The calculations used r2SCAN in VASP 6.6.1 and cover 9 crystals of space group Cm. For each, the table gives the band gap, effective hole mass and formation energy. The calculations say nothing about whether each of these crystals can be made. Several exist only on paper.

| crystal | band gap (eV) | hole mass (mₑ) | formation energy (eV/atom) |
|---|---|---|---|
| Zn4Cd2Te2SeS3 | 0.772 | 0.30 | -0.6988 |
| Al5GaP4N2 | 0.598 | 0.63 | -0.7335 |
| Ba4Y2ScGaSe10 | 1.471 | 0.51 | -2.0740 |
| Si5GeSn2C2 | 0.449 | 0.20 | 0.2337 |
| Mg5PbTeSe4S | 1.858 | 0.90 | -1.2087 |
| GaInP2 | 0.815 | 0.21 | -0.2797 |
| Sc3AlGa3N7 | 1.563 | 0.47 | -1.1760 |
| Ga3In4AsP6 | 1.199 | 0.18 | -0.4100 |
| CaMg2CdS4 | 3.035 | 1.67 | -1.5330 |

The formation energy mostly decreases as the effective hole mass increases, so a larger effective hole mass usually means a lower formation energy. Mg5PbTeSe4S and Ba4Y2ScGaSe10 run against this tendency. Mg5PbTeSe4S has the larger effective hole mass of the two (0.90 mₑ against 0.51 mₑ), yet its formation energy is higher (-1.2087 eV/atom against -2.0740 eV/atom). CaMg2CdS4 shows the largest effective hole mass, 1.67 mₑ. At the other end, Ga3In4AsP6 has the smallest effective hole mass, 0.18 mₑ. The mean effective hole mass is 0.96 mₑ among the 3 crystals that contain sulfur and 0.37 mₑ among the others.